This table reports calculated minimum direct gap, surface energy and mean nearest-neighbour distance for 9 films with (110) faces. All values come from PBEsol calculations performed in VASP.

| crystal | crystal structure | film | minimum direct gap (eV) | surface energy (J/m²) | mean nearest-neighbour distance (Å) |
|---|---|---|---|---|---|
| BC2N(110) | P222_1 | 5.1 Å | 1.6 | 2.4 | 1.39 |
| TaBO4(110) | I4_1/amd | 8.8 Å | 3.3 | 1.7 | 1.57 |
| SiN2(110) | Pa-3 | 9.4 Å | 0.7 | 4.6 | 1.59 |
| Li2GeO3(110) | Cmc2_1 | 4.8 Å | 3.4 | 0.9 | 1.77 |
| HfTiO4(110) | I4_1md | 7.1 Å | 2.6 | 1.1 | 1.90 |
| Li2ClF(110) | P4/mmm | 16.5 Å | 6.3 | −0.2 | 2.10 |
| Sc4AlN5(110) | I4/mmm | 6.6 Å | 0.4 | 1.2 | 2.11 |
| MgSiP2(110) | I-42d | 12.2 Å | 1.1 | 0.9 | 2.29 |
| CsI(110) | CsCl type | 19.1 Å | 3.5 | 0.1 | 3.88 |

The surface energy ranges from −0.2 J/m² for Li2ClF(110) to 4.6 J/m² for SiN2(110). Crystals with a larger mean nearest-neighbour distance tend to have a lower surface energy, although the trend is not without exceptions. One departure from the trend concerns Sc4AlN5(110) and Li2GeO3(110). With 2.11 Å against 1.77 Å, Sc4AlN5(110) has the larger mean nearest-neighbour distance, but its surface energy (1.2 J/m²) is higher than that of Li2GeO3(110) (0.9 J/m²). Crystals that contain nitrogen, 3 in number, show a mean surface energy of 2.7 J/m², while the others show 0.8 J/m². With mean nearest-neighbour distance values of 1.57 Å and 1.59 Å, TaBO4(110) and SiN2(110) are almost indistinguishable in this respect, whereas their surface energy values, 1.7 J/m² and 4.6 J/m², are clearly distinct.